Calculated data: density and volume per atom of 6 crystals of space group F-43m that contain oxygen. Method: PBEsol. Program: the unnamed code. Mean atomic mass does not depend on the calculations. The formula fixes it.

| crystal | mean atomic mass (u) | density (g/cm³) | volume per atom (Å³) |
|---|---|---|---|
| ZnSO4 | 27 | 2.3 | 19.7 |
| KCaHfBiO6 | 56 | 6.7 | 13.9 |
| BaZrNbInO6 | 53 | 6.4 | 13.8 |
| KCaInWO6 | 47 | 6.0 | 13.0 |
| KCaHfSbO6 | 48 | 6.1 | 13.0 |
| SrEuMgWO6 | 54 | 7.4 | 12.3 |

SrEuMgWO6 has the highest density in the table, 7.4 g/cm³. ZnSO4 has the lowest density, 2.3 g/cm³. A higher mean atomic mass mostly goes with a higher density in this table. Compare KCaHfBiO6 with SrEuMgWO6. KCaHfBiO6 has the higher mean atomic mass (56 u against 54 u), but its density is lower (6.7 g/cm³ against 7.4 g/cm³). Density is mean atomic mass over volume per atom. KCaHfBiO6 has the heavier atoms, but its volume per atom of 13.9 Å³ exceeds the 12.3 Å³ of SrEuMgWO6 by enough to make it less dense.